Table of volume per atom, band gap and lattice parameter b for crystals of space group C2 that contain iodine

VASP was used to calculate the volume per atom, band gap and lattice parameter b of 6 crystals of space group C2 that contain iodine with r2SCAN, and the results were entered in the table. The mean atomic mass was not a calculated result. It followed directly from the chemical formula.

```
crystal     volume per atom (Å³)  band gap (eV)  b (Å)  mean atomic mass (u)
Cd4IN6Cl                    14.7            0.2   8.22                    58
Cd4Bi6ICl                   36.0            0.5  10.74                   155
Cd4Sb6ICl                   33.5            1.1  10.47                   112
Cd4P6ICl                    23.5            1.5   9.23                    66
Cd2Cu3AgI8                  34.5            1.7  12.52                   110
Cd2CuAg3I8                  37.1            1.9  12.62                   116
```

The largest lattice parameter b was calculated for Cd2CuAg3I8, at 12.62 Å, and the smallest lattice parameter b for Cd4IN6Cl, at 8.22 Å. The table showed a tendency for crystals of larger lattice parameter b to have a larger volume per atom. Not every crystal followed this tendency. Cd2Cu3AgI8, with a lattice parameter b of 12.52 Å, had a larger lattice parameter b than Cd4Bi6ICl (10.74 Å), yet its volume per atom of 34.5 Å³ was smaller than the 36.0 Å³ of Cd4Bi6ICl.